**Mean nearest-neighbour distance and density of states near the Fermi level across a set of films with (111) faces that contain ruthenium**

For 10 films with (111) faces that contain ruthenium, we calculated the mean nearest-neighbour distance and density of states near the Fermi level with PBE in VASP, and the results are listed in the table.

| crystal | crystal structure | film | mean nearest-neighbour distance (Å) | DOS within 0.2 eV of the Fermi level (states/eV per atom) |
|---|---|---|---|---|
| CoRu(111) | – | 8 Å, Ru at the surface | 2.493 | 1.67 |
| Co3Ru2(111) | – | 10 Å, Ru at the surface | 2.443 | 1.41 |
| Rh2Ru3(111) | – | 11 Å, Rh at the surface | 2.656 | 1.36 |
| NbRu3(111) | Cu3Au type | 4.5 Å | 2.575 | 1.27 |
| Ru(111) | fcc | 17.6 Å | 2.648 | 1.24 |
| Co2Ru3(111) | – | 11 Å, Co at the surface | 2.565 | 1.21 |
| Ir2Ru3(111) | – | 11 Å, Ir at the surface | 2.664 | 1.15 |
| Cu2Ru3(111) | – | 11 Å, Cu at the surface | 2.650 | 0.93 |
| Ir4Ru2P3(111) | – | 10 Å, Ru at the surface | 2.402 | 0.81 |
| Au2Ru3(111) | – | 11 Å, Au at the surface | 2.643 | 0.80 |

The largest mean nearest-neighbour distance in the table belongs to Ir2Ru3(111), at 2.664 Å, and the smallest to Ir4Ru2P3(111), at 2.402 Å. For this set of crystals, mean nearest-neighbour distance and density of states near the Fermi level appear to be unrelated. A similar mean nearest-neighbour distance does not mean a similar density of states near the Fermi level. For Ru(111) the values are 2.648 Å and 1.24 states/eV per atom, for Au2Ru3(111) they are 2.643 Å and 0.80 states/eV per atom.